For 9 crystals of space group Cmmm I calculated longitudinal speed of sound, transverse speed of sound and bulk modulus with MACE-MPA-0. The runs were done in MACE 0.3.16, and the results are in the table.

| crystal | longitudinal speed of sound (km/s) | transverse speed of sound (km/s) | bulk modulus (GPa) |
|---|---|---|---|
| LiTa2AgS6 | 4.4 | 1.9 | 79 |
| InCo2Ni | 5.1 | 2.4 | 161 |
| Mn3CoIr2Ge6 | 5.0 | 2.8 | 139 |
| YZnNi4 | 5.3 | 2.9 | 130 |
| Mn7Co | 4.8 | 3.0 | 88 |
| Lu2Co5RuB4 | 5.8 | 3.3 | 192 |
| MnCo2Ni5 | 6.1 | 3.4 | 189 |
| ZrHf2NbO8 | 6.6 | 3.4 | 204 |
| ZrHfCo4Si4 | 6.5 | 3.6 | 189 |

There is a positive tendency between longitudinal speed of sound and bulk modulus. Where the longitudinal speed of sound is higher, the bulk modulus is mostly higher too. The tendency breaks for ZrHfCo4Si4 and Lu2Co5RuB4. Although the longitudinal speed of sound of ZrHfCo4Si4 (6.5 km/s) is higher than that of Lu2Co5RuB4 (5.8 km/s), the bulk modulus of ZrHfCo4Si4 (189 GPa) is lower than that of Lu2Co5RuB4 (192 GPa). Of all entries, ZrHf2NbO8 has the highest longitudinal speed of sound, at 6.6 km/s. LiTa2AgS6 has the lowest, at 4.4 km/s.